**Calculated elastic constant C12 and lattice parameter a of crystals of space group F-43m that contain lead**

These are calculated values, not measured ones: elastic constant C12 and lattice parameter a for 9 crystals of space group F-43m that contain lead, computed with PET-OMat-S using UPET 0.3.1.

| crystal | C12 (GPa) | a (Å) |
|---|---|---|
| FeCoNiPb | 130.5 | 6.1104 |
| CrCoIrPb | 130.9 | 6.3043 |
| MnNiRhPb | 142.0 | 6.3054 |
| FeCoAgPb | 95.6 | 6.4512 |
| InCuPtPb | 83.4 | 6.8007 |
| LiInPtPb | 57.8 | 6.8356 |
| LiAlAuPb | 50.1 | 6.9710 |
| TiCuPbH6 | 50.0 | 7.3577 |
| Mg2CdPb | 43.8 | 7.3849 |

Of all entries, MnNiRhPb has the highest elastic constant C12 (142.0 GPa), while the elastic constant C12 of Mg2CdPb is lowest (43.8 GPa). The lattice parameter a and the elastic constant C12 tend to move in opposite directions in this table. An exception to this is MnNiRhPb compared with FeCoNiPb. Its lattice parameter a is larger (6.3054 Å against 6.1104 Å), and still its elastic constant C12 (142.0 GPa) is higher than that of FeCoNiPb (130.5 GPa). The 3 crystals that contain cobalt have a mean elastic constant C12 of 119.0 GPa, against 71.2 GPa for the rest.